Listed are 8 crystals that contain copper with their Fermi velocity and formation energy, as calculated with PBE in VASP 6.6.1.

| crystal | mean Fermi velocity (×10⁵ m/s) | formation energy (eV/atom) |
|---|---|---|
| AlCu (Pmmn) | 8.5 | −0.15 |
| Al2CuAg (P2/m) | 9.1 | −0.05 |
| InCuSn (P3m1) | 10.6 | 0.10 |
| Ni2Cu (CdI2 type) | 2.4 | 0.02 |
| In2Cu (CdI2 type) | 11.0 | 0.10 |
| CoNiCu2 (Cmmm) | 2.4 | 0.13 |
| AlCu (P4/nmm) | 8.9 | −0.08 |
| ScCu3 (I4/mmm) | 4.9 | −0.17 |

No consistent connection between formation energy and Fermi velocity appears in the table. ScCu3 has the lowest formation energy (−0.17 eV/atom), and CoNiCu2 the highest (0.13 eV/atom). The 3 crystals that contain aluminium have a mean formation energy of −0.09 eV/atom, the others one of 0.04 eV/atom.